**Crystals that contain hafnium: formation energy, volume per atom and density**

The data set covers 8 crystals that contain hafnium. For each crystal it gives formation energy, volume per atom and density, calculated with LDA using VASP 6.6.1.

```
crystal      structure  formation energy (eV/atom)  volume per atom (Å³)  density (g/cm³)
Hf3SnO8           Amm2                       -3.46                10.715             10.1
Sr2HfRuO6         I4/m                       -3.02                12.355              7.4
Hf2GeN4         P2_1/m                       -1.29                14.191              8.1
Hf6C5             C2/m                       -1.00                13.099             13.0
Hf3Mo3C2N4        P3m1                       -0.96                10.785             11.6
HfTi3Si4        Pmc2_1                       -0.85                14.816              6.1
Hf3Ga3Mo2     P6_3/mcm                       -0.47                16.715             11.6
SrHfGa10Fe2       Pmmm                       -0.34                16.151              7.9
```

The formation energy ranges from -3.46 eV/atom for Hf3SnO8 to -0.34 eV/atom for SrHfGa10Fe2. Crystals with a higher formation energy mostly have a larger volume per atom as well. Hf3Mo3C2N4 and Hf2GeN4 run against this tendency. The formation energy of Hf3Mo3C2N4 is higher, at -0.96 eV/atom against -1.29 eV/atom. Yet its volume per atom is smaller, at 10.785 Å³ against 14.191 Å³.